### Notes on crystals of space group Pmm2: volume per atom, density of states near the Fermi level and density

We look at 12 crystals of space group Pmm2 in this table. The volume per atom, density of states near the Fermi level and density were calculated with PBE+D3(BJ), using VASP 6.6.1. Unlike the other columns, the mean atomic mass depends only on the formula.

| crystal | volume per atom (Å³) | DOS within 0.2 eV of the Fermi level (states/eV per atom) | density (g/cm³) | mean atomic mass (u) |
|---|---|---|---|---|
| Cu3AsP | 15.753 | 0.488 | 6.252 | 59.3 |
| ZrMoPCl | 16.942 | 0.453 | 6.214 | 63.4 |
| MgSiI2O2 | 19.009 | 0.196 | 4.924 | 56.4 |
| MnFeTeSe | 19.242 | 0.506 | 6.847 | 79.3 |
| AlB3As4 | 19.258 | 0.053 | 3.870 | 44.9 |
| MgGeI2O2 | 20.738 | 0.369 | 5.108 | 63.8 |
| CdGeI2O2 | 22.007 | 0.226 | 5.921 | 78.5 |
| MgSnI2O2 | 22.174 | 0.186 | 5.352 | 71.5 |
| In2HSe2I | 22.749 | 0.521 | 6.271 | 85.9 |
| SiGeP2Cl2 | 23.620 | 0.379 | 2.737 | 38.9 |
| MgPbI2O2 | 23.866 | 0.465 | 5.999 | 86.2 |
| InAgSeO | 24.801 | 0.226 | 5.317 | 79.4 |

In most cases a higher density goes with a higher density of states near the Fermi level. MgSnI2O2 and SiGeP2Cl2 break the pattern. MgSnI2O2 has the higher density, at 5.352 g/cm³ against 2.737 g/cm³. Its density of states near the Fermi level, 0.186 states/eV per atom, is lower than the 0.379 states/eV per atom of SiGeP2Cl2.

The mean density of states near the Fermi level is 0.440 states/eV per atom for the 3 crystals that contain phosphorus. It is 0.305 states/eV per atom for all the others. A similar density does not mean a similar density of states near the Fermi level. CdGeI2O2 and MgPbI2O2 show this: 5.921 g/cm³ and 5.999 g/cm³ for the density, but 0.226 states/eV per atom and 0.465 states/eV per atom for the density of states near the Fermi level.